Point defects in crystals that contain silicon and their change in volume per atom and distance to the site's neighbours

This table covers 18 point defects in crystals that contain silicon. It gives their change in volume per atom and distance to the site's neighbours, calculated with PBEsol. The program was GPAW.

```
crystal    crystal structure                      defect  change in volume (%)  mean distance to neighbours (Å)
Si4GeC3                P-43m   P-doped, cell of 32 atoms                -1.538                             2.19
Si5Ge6Sn                Pmm2   P-doped, cell of 24 atoms                -0.882                             2.45
CaAl2Si2               P-3m1  As-doped, cell of 30 atoms                 0.080                             2.59
SiSn                   P-6m2                    5.56% Pb                 0.459                             2.70
HfPdSi                  Pnma  Ag-doped, cell of 24 atoms                 0.704                             2.83
Si3Ge                  P-4m2  Sb-doped, cell of 32 atoms                 1.044                             2.57
TiNbSi4                 F222  Zr-doped, cell of 36 atoms                 1.057                             2.72
Si7C                   P-4m2  Mg-doped, cell of 32 atoms                 1.093                             2.57
SiGe                    Pmma  In-doped, cell of 32 atoms                 1.731                             2.55
BaSi2                 P6/mmm  As-doped, cell of 36 atoms                 1.795                             2.54
Si2Ge2SnC               P3m1  Sb-doped, cell of 24 atoms                 2.081                             2.61
Ni7Si4                 P-6m2                      25% Ga                 2.442                             2.48
Si3Ge3N8                  Pm                     12.5% C                 2.557                             1.87
Ta3Si                  Pm-3n                      25% Bi                 4.089                             2.98
SiGe5                 C222_1  Bi-doped, cell of 24 atoms                 4.792                             2.71
Si3Ge5                  P3m1                    16.7% Sb                 4.933                             2.67
Ni2Si                   Pnma                    12.5% Au                 7.013                             2.67
SiGeO4                  Cmmm  Sb-doped, cell of 24 atoms                 8.036                             2.03
```

The distance to the site's neighbours does not predict the change in volume per atom here. No clear tendency is visible. For the 9 crystals that contain germanium, the distance to the site's neighbours averages 2.41 Å. The remaining crystals average 2.68 Å. A close distance to the site's neighbours does not imply a close change in volume per atom. For SiSn with 5.56% Pb the values are 2.70 Å and 0.459 %. For Bi-doped SiGe5 they are 2.71 Å and 4.792 %.